Computed values for crystals with the cubic Laves structure: density of states near the Fermi level and volume per atom

Below, 14 crystals with the cubic Laves structure are compared by their density of states near the Fermi level and volume per atom, each calculated with WC as implemented in SIESTA.

```
crystal  DOS within 0.2 eV of the Fermi level (states/eV per atom)  volume per atom (Å³)
YAl2                                                           0.6                 19.84
Li2La                                                          1.4                 25.24
Fe2Ni                                                          0.8                 11.22
ScAl2                                                          0.6                 17.86
HfV2                                                           2.2                 15.83
Li2Lu                                                          0.8                 21.61
CaRh2                                                          1.1                 17.40
TaNb2                                                          0.8                 18.24
TaV2                                                           1.3                 14.74
LaPt2                                                          0.4                 19.55
HfTa2                                                          2.1                 19.46
LuAl2                                                          0.6                 18.79
HfMo2                                                          0.5                 17.70
HfZn2                                                          1.1                 15.56
```

Among these crystals, Li2La has the largest volume per atom at 25.24 Å³, while Fe2Ni has the smallest at 11.22 Å³. No obvious connection between the volume per atom and the density of states near the Fermi level emerges from these values. Although HfV2 and HfZn2 are almost identical in volume per atom (15.83 Å³ versus 15.56 Å³), they differ noticeably in density of states near the Fermi level (2.2 states/eV per atom versus 1.1 states/eV per atom).